This table holds calculated defect formation energy and gap between filled and empty levels for 11 point defects in crystals that contain selenium. The method is PBEsol, and the program is Quantum ESPRESSO 7.5.

```
crystal	crystal structure	defect	defect formation energy (eV)	gap between filled and empty levels (eV)
SnSeS	–	Sn vacancy (next to 4 S and 2 Se), sheet, cell of 26 atoms	3.3	1.30
Zn4TeSe2S	Pm	S interstitial, cell of 33 atoms	1.3	1.05
Cd4TeSe3	P-43m	Te-on-Cd antisite, cell of 32 atoms	2.6	0.19
CdHgSeS	R3m	Hg-on-S antisite, cell of 28 atoms	2.9	0.07
ZnHgTeSe	R3m	Te-on-Se antisite, cell of 28 atoms	0.4	0.00
Zn4CdTe4Se	R3m	Zn vacancy (site 1 of 4), cell of 29 atoms	2.2	0.00
PdSeS	P2_12_12_1	Se-on-S antisite, cell of 24 atoms	0.1	0.00
InAgSe2	P-4m2	F interstitial, cell of 33 atoms	-1.2	0.00
Hg2SeS	P-4m2	Se-on-S antisite, cell of 32 atoms	0.0	0.00
BiSbSe3	–	Sb vacancy, sheet, cell of 34 atoms	2.5	0.00
BiSbTe2Se	–	Te-on-Sb antisite, sheet, cell of 20 atoms	1.0	0.00
```

By and large, the crystals with the larger gap between filled and empty levels are also those with the higher defect formation energy. The S interstitial in Zn4TeSe2S and the Hg-on-S antisite in CdHgSeS break the pattern. The gap between filled and empty levels of the S interstitial in Zn4TeSe2S is larger (1.05 eV against 0.07 eV), but its defect formation energy is lower (1.3 eV against 2.9 eV). Each defect is neutral, and its energy refers to exchange of atoms with the pure elements.